Listed below are 14 sheets that contain selenium. For each, the electron affinity, ionisation energy and band gap were calculated with HSE06@PBE, using GPAW. Atomic positions and cells were relaxed beforehand with PBE+D3(BJ).

| crystal | form | electron affinity (eV) | ionisation energy (eV) | band gap (eV) |
|---|---|---|---|---|
| HfSn2Se6 | 2 layers | 5.36 | 6.270 | 0.910 |
| Bi4Se3S3 | 2 layers | 5.00 | 5.965 | 0.966 |
| HfPt2Se6 | 2 layers | 4.52 | 5.567 | 1.050 |
| AlAuSe2 | 4 layers | 4.10 | 5.154 | 1.053 |
| ZrHf2Se6 | 3 layers | 4.78 | 5.872 | 1.091 |
| HfSe2 | 2 layers | 4.67 | 5.877 | 1.203 |
| SnSe2 | turned 180°, Se over Se | 5.17 | 6.379 | 1.206 |
| Sb2Se3 | 3 layers | 4.03 | 5.252 | 1.225 |
| ZrHf2Se4S2 | 2 layers | 4.73 | 6.049 | 1.322 |
| MoSe2 | 3 layers | 3.72 | 5.102 | 1.379 |
| InSe | turned 180°, Se over In | 4.37 | 6.027 | 1.653 |
| ZnCd3Se4 | 5 layers | 4.60 | 6.255 | 1.658 |
| WSe2 | turned 180°, Se over a hollow | 3.30 | 5.154 | 1.855 |
| HgSnSe2 | single layer | 4.00 | 5.962 | 1.959 |

HgSnSe2 has the largest band gap, with 1.959 eV. HfSn2Se6 has the smallest, with 0.910 eV. Crystals with a larger band gap mostly have a smaller electron affinity. This is a tendency, and exceptions occur. ZrHf2Se4S2 and AlAuSe2 form an exception. The band gap of ZrHf2Se4S2 is 1.322 eV, against 1.053 eV for AlAuSe2. The electron affinity of ZrHf2Se4S2 is 4.73 eV, which is larger than the 4.10 eV of AlAuSe2.